## Mean nearest-neighbour distance and surface energy across films that contain copper

The table below lists 13 films that contain copper with their mean nearest-neighbour distance and surface energy, all calculated with SevenNet-0 in SevenNet.

```
crystal	crystal structure	film	mean nearest-neighbour distance (Å)	surface energy (J/m²)
NiCu(110)	P4/mmm	7.0 Å	2.46	1.7
BaCu2As2(101)	I4/mmm	7.9 Å	2.60	0.4
SrCu2O3(100)	Cmmm	7.8 Å	2.01	0.7
CoCuSi2(100)	Pmn2_1	6.8 Å	2.26	1.2
Al3Cu2(10-11)	R-3m	4.9 Å	2.48	1.1
In4CuAg(100)	I422	13.8 Å	2.82	0.4
BaCuF4(010)	Cmc2_1	14.3 Å	2.12	0.3
CoCuSi4(11-20)	R-3m	3.8 Å	2.27	1.0
AlCu(100)	C2/m	8.9 Å	2.45	1.1
ZnCuSe2(11-20)	R3m	7.9 Å	2.39	0.3
CuAu3(311)	Cu3Au type	3.6 Å	2.69	0.9
Cu2TeSe(11-20)	P-6m2	4.1 Å	2.49	0.1
Al4CuRu(100)	I422	6.0 Å	2.52	1.4
```

The extremes of the surface energy are NiCu(110) at 1.7 J/m² and Cu2TeSe(11-20) at 0.1 J/m². Sorting by surface energy does not put the mean nearest-neighbour distance in any recognizable order. Split the table into the 3 crystals that contain aluminium and the others: the mean surface energy is 1.2 J/m² for the first group and 0.7 J/m² for the second.